## Mean nearest-neighbour distance and band gap for a set of crystals of space group P-3m1 that contain phosphorus

We calculated mean nearest-neighbour distance and band gap for 9 crystals of space group P-3m1 that contain phosphorus with r2SCAN+D3(BJ). VASP was used for all runs. The results are listed below.

| crystal | mean nearest-neighbour distance (Å) | band gap (eV) |
|---|---|---|
| Bi4P2Se3 | 2.85 | 0.510 |
| SiP | 2.26 | 0.619 |
| Al7InP8 | 2.50 | 0.000 |
| TiP2O6F2 | 1.55 | 2.818 |
| Mg3P2 | 2.56 | 1.595 |
| AlP2N3 | 1.80 | 0.000 |
| AlB2P3 | 2.01 | 0.000 |
| Pd3P2S8 | 2.10 | 1.687 |
| PbP | 2.76 | 0.000 |

Of the crystals listed, 3 contain aluminium. Their mean band gap is 0.000 eV, against 1.205 eV for the others. No clear link between the mean nearest-neighbour distance and the band gap is seen here.